# Calculated mean nearest-neighbour distance and density for crystals that contain copper

This table covers 9 crystals that contain copper. Listed are mean nearest-neighbour distance and density, calculated at the EAM level with LAMMPS 22 Jul 2025. The mean atomic mass is not a calculated result. It follows from the formula.

\begin{tabular}{lrrrr}
\hline
crystal & structure & mean nearest-neighbour distance (Å) & mean atomic mass (u) & density (g/cm³) \\
\hline
TaAl10Cu & R-3 & 2.821 & 43 & 4.33 \\
AlCo2Cu & P-6m2 & 2.544 & 52 & 6.97 \\
Co3Cu2 & P-3m1 & 2.376 & 61 & 7.82 \\
CoNiCu2 & P2/c & 2.509 & 61 & 8.82 \\
TiCu2Ag & Heusler & 2.686 & 71 & 7.87 \\
Al10CuPt4 & I4/mmm & 2.538 & 74 & 7.28 \\
Al2Cu2Pt & C2/m & 2.631 & 75 & 9.04 \\
CuPd & P-3m1 & 2.631 & 85 & 10.35 \\
Zr2CuPt & P4/mmm & 2.825 & 110 & 10.17 \\
\hline
\end{tabular}

Density is highest for CuPd (10.35 g/cm³) and lowest for TaAl10Cu (4.33 g/cm³). Density generally follows mean atomic mass: crystals whose mean atomic mass is higher mostly have a higher density. The tendency does not hold for Al10CuPt4 and CoNiCu2. With mean atomic mass values of 74 u and 61 u, the density of Al10CuPt4 is lower: 7.28 g/cm³ against 8.82 g/cm³. With a volume per atom of 16.925 Å³ against 11.516 Å³, the atoms of Al10CuPt4 take up more room than those of CoNiCu2. This more than compensates for their higher mass and makes Al10CuPt4 the less dense crystal. Of the crystals, 4 contain aluminium. Their density averages 6.90 g/cm³, against 9.01 g/cm³ for the remainder.